Using r2SCAN+SOC in the unnamed plane-wave code, we calculated the density of states near the Fermi level, mean nearest-neighbour distance, density and formation energy of 18 crystals that contain titanium, and the results are listed below.

```json
[
  {"crystal": "TiNb2Ru3", "structure": "P4/mmm", "DOS within 0.2 eV of the Fermi level (states/eV per atom)": 0.92, "mean nearest-neighbour distance (Å)": 2.69, "density (g/cm³)": 9.72, "formation energy (eV/atom)": -0.44},
  {"crystal": "Ti2VC3", "structure": "Immm", "DOS within 0.2 eV of the Fermi level (states/eV per atom)": 0.32, "mean nearest-neighbour distance (Å)": 2.12, "density (g/cm³)": 5.22, "formation energy (eV/atom)": -0.90},
  {"crystal": "HfTi3N4", "structure": "Pmmm", "DOS within 0.2 eV of the Fermi level (states/eV per atom)": 0.38, "mean nearest-neighbour distance (Å)": 2.13, "density (g/cm³)": 7.77, "formation energy (eV/atom)": -1.91},
  {"crystal": "Ti3Ir", "structure": "Pm-3n", "DOS within 0.2 eV of the Fermi level (states/eV per atom)": 1.25, "mean nearest-neighbour distance (Å)": 2.57, "density (g/cm³)": 8.96, "formation energy (eV/atom)": -0.63},
  {"crystal": "TiW", "structure": "Fd-3m", "DOS within 0.2 eV of the Fermi level (states/eV per atom)": 1.40, "mean nearest-neighbour distance (Å)": 2.75, "density (g/cm³)": 11.99, "formation energy (eV/atom)": -0.01},
  {"crystal": "TiTaCu2", "structure": "Heusler", "DOS within 0.2 eV of the Fermi level (states/eV per atom)": 1.14, "mean nearest-neighbour distance (Å)": 2.66, "density (g/cm³)": 10.18, "formation energy (eV/atom)": 0.09},
  {"crystal": "Ti3Al2RuN2", "structure": "P3m1", "DOS within 0.2 eV of the Fermi level (states/eV per atom)": 0.61, "mean nearest-neighbour distance (Å)": 2.24, "density (g/cm³)": 5.18, "formation energy (eV/atom)": -0.92},
  {"crystal": "Ti3MoC4", "structure": "I4/mmm", "DOS within 0.2 eV of the Fermi level (states/eV per atom)": 0.29, "mean nearest-neighbour distance (Å)": 2.15, "density (g/cm³)": 5.91, "formation energy (eV/atom)": -0.84},
  {"crystal": "ZrTiSi2Ge2", "structure": "F222", "DOS within 0.2 eV of the Fermi level (states/eV per atom)": 0.34, "mean nearest-neighbour distance (Å)": 2.64, "density (g/cm³)": 5.82, "formation energy (eV/atom)": -0.45},
  {"crystal": "Hf2TiN", "structure": "Cmmm", "DOS within 0.2 eV of the Fermi level (states/eV per atom)": 0.58, "mean nearest-neighbour distance (Å)": 2.18, "density (g/cm³)": 10.63, "formation energy (eV/atom)": -0.90},
  {"crystal": "TiTaNbAl5", "structure": "P4/mmm", "DOS within 0.2 eV of the Fermi level (states/eV per atom)": 0.32, "mean nearest-neighbour distance (Å)": 2.79, "density (g/cm³)": 5.88, "formation energy (eV/atom)": -0.39},
  {"crystal": "TiIrRuW", "structure": "P4mm", "DOS within 0.2 eV of the Fermi level (states/eV per atom)": 0.86, "mean nearest-neighbour distance (Å)": 2.57, "density (g/cm³)": 14.49, "formation energy (eV/atom)": -0.22},
  {"crystal": "TiTaMo4", "structure": "Cmmm", "DOS within 0.2 eV of the Fermi level (states/eV per atom)": 0.56, "mean nearest-neighbour distance (Å)": 2.71, "density (g/cm³)": 10.60, "formation energy (eV/atom)": -0.18},
  {"crystal": "HfTi4N4", "structure": "I4/m", "DOS within 0.2 eV of the Fermi level (states/eV per atom)": 0.48, "mean nearest-neighbour distance (Å)": 2.07, "density (g/cm³)": 7.18, "formation energy (eV/atom)": -1.77},
  {"crystal": "TiNb2Si6", "structure": "C222", "DOS within 0.2 eV of the Fermi level (states/eV per atom)": 0.24, "mean nearest-neighbour distance (Å)": 2.56, "density (g/cm³)": 5.16, "formation energy (eV/atom)": -0.54},
  {"crystal": "Ti2Ta2CN", "structure": "P3m1", "DOS within 0.2 eV of the Fermi level (states/eV per atom)": 0.60, "mean nearest-neighbour distance (Å)": 2.14, "density (g/cm³)": 10.18, "formation energy (eV/atom)": -1.00},
  {"crystal": "TiTaAl5W", "structure": "P4/mmm", "DOS within 0.2 eV of the Fermi level (states/eV per atom)": 0.44, "mean nearest-neighbour distance (Å)": 2.77, "density (g/cm³)": 7.22, "formation energy (eV/atom)": -0.25},
  {"crystal": "Ti2Pd3MoGe3", "structure": "Amm2", "DOS within 0.2 eV of the Fermi level (states/eV per atom)": 0.71, "mean nearest-neighbour distance (Å)": 2.54, "density (g/cm³)": 8.73, "formation energy (eV/atom)": -0.51}
]
```

The table spans density values from 5.16 g/cm³ for TiNb2Si6 up to 14.49 g/cm³ for TiIrRuW. On the whole, density of states near the Fermi level and density go together here: where the density of states near the Fermi level is higher, the density is usually higher too. Exceptions exist. For Ti3Al2RuN2, the density of states near the Fermi level is 0.61 states/eV per atom and the density 5.18 g/cm³, for HfTi3N4 they are 0.38 states/eV per atom and 7.77 g/cm³, so the density of states near the Fermi level of Ti3Al2RuN2 is higher while its density is lower. The 3 crystals that contain tungsten have a mean density of 11.23 g/cm³. The rest average 7.81 g/cm³. Ti3Al2RuN2 and Ti2Ta2CN have nearly the same density of states near the Fermi level (0.61 states/eV per atom and 0.60 states/eV per atom), but their density differs clearly: 5.18 g/cm³ against 10.18 g/cm³.